### Calculated maximum atomic spin moment and maximum gap near the Fermi level of point defects in crystals that contain nitrogen

Calculations with HSE06+D3(BJ) in VASP gave the maximum atomic spin moment and maximum gap near the Fermi level of 12 point defects in crystals that contain nitrogen, which are listed in the table. Before these calculations, the structures were relaxed with PBEsol.

| crystal | crystal structure | defect | max. spin moment of an atom (μB) | max. gap near the Fermi level (eV) |
|---|---|---|---|---|
| SiGe5N8 | F-43m | Ga-doped, cell of 28 atoms | 0.116 | 2.79 |
| Al2PN | Cm | 5.56% Zn | 0.146 | 2.25 |
| Ge2SnN4 | Imma | 6.25% C | 0.308 | 0.94 |
| Si5GeN8 | R-3m | C-doped, cell of 28 atoms | 0.355 | 1.61 |
| GaIn3N4 | P3m1 | In vacancy (site 1 of 3), cell of 31 atoms | 0.558 | 0.93 |
| Ge3N4 | Fd-3m | C-doped, cell of 28 atoms | 0.304 | 1.63 |
| MgSiN2 | Pna2_1 | Ag-doped, cell of 32 atoms | 0.296 | 3.50 |
| Si3Ge3N8 | Pm | Si vacancy (site 1 of 3), cell of 27 atoms | 0.700 | 1.82 |
| Si3N4 | I-43d | N vacancy, cell of 27 atoms | 0.097 | 2.46 |
| AlBN2 | Pmc2_1 | 25% Hg | 0.266 | 2.79 |
| AlN | wurtzite | Ge-doped, −0.5% biaxial strain in the (0001) plane, cell of 36 atoms | 0.211 | 4.16 |
| GaInN2 | P3m1 | In vacancy (site 1 of 2), cell of 31 atoms | 0.507 | 0.68 |

The maximum gap near the Fermi level was largest for Ge-doped AlN, with 4.16 eV, and smallest for the In vacancy in GaInN2, with 0.68 eV. In general, the maximum atomic spin moment was smaller where the maximum gap near the Fermi level was larger.

An exception appeared between Ag-doped MgSiN2 and Al2PN with 5.56% Zn. The maximum gap near the Fermi level was 3.50 eV for Ag-doped MgSiN2 and 2.25 eV for Al2PN with 5.56% Zn, but the maximum atomic spin moment was 0.296 μB and 0.146 μB, so the maximum atomic spin moment of Ag-doped MgSiN2 was larger. Likewise, the Si vacancy in Si3Ge3N8 showed the larger maximum gap near the Fermi level (1.82 eV, compared with 0.94 eV for Ge2SnN4 with 6.25% C), while its maximum atomic spin moment was larger (0.700 μB, compared with 0.308 μB).